### Table of band gaps, crystals of space group R3

For 10 crystals of space group R3 I calculated band gaps with revPBE. The runs were done in GPAW 26.7.0, and the results are in the table. The input structures are PBEsol-relaxed. Mean atomic mass comes from the formula alone, not from the calculations.

| crystal | mean atomic mass (u) | band gap (eV) |
|---|---|---|
| Co3NiSi4 | 43.5 | 0.00 |
| Fe4Si3Sn | 53.3 | 0.00 |
| Fe4Si3Pb | 64.4 | 0.00 |
| Ru4Si3Ge | 70.1 | 0.18 |
| MnFeSb2O6 | 45.0 | 0.00 |
| TaNbAg2O6 | 58.6 | 1.66 |
| Li2NbBiO6 | 41.2 | 0.15 |
| GaFeBi2O6 | 64.0 | 0.82 |
| GaFeAs2O6 | 37.1 | 0.63 |
| GaFeSb2O6 | 46.5 | 0.82 |

Splitting the table, the 6 crystals that contain oxygen average 0.68 eV in band gap, against 0.04 eV for all others. In this set, mean atomic mass does not follow band gap in any clear way.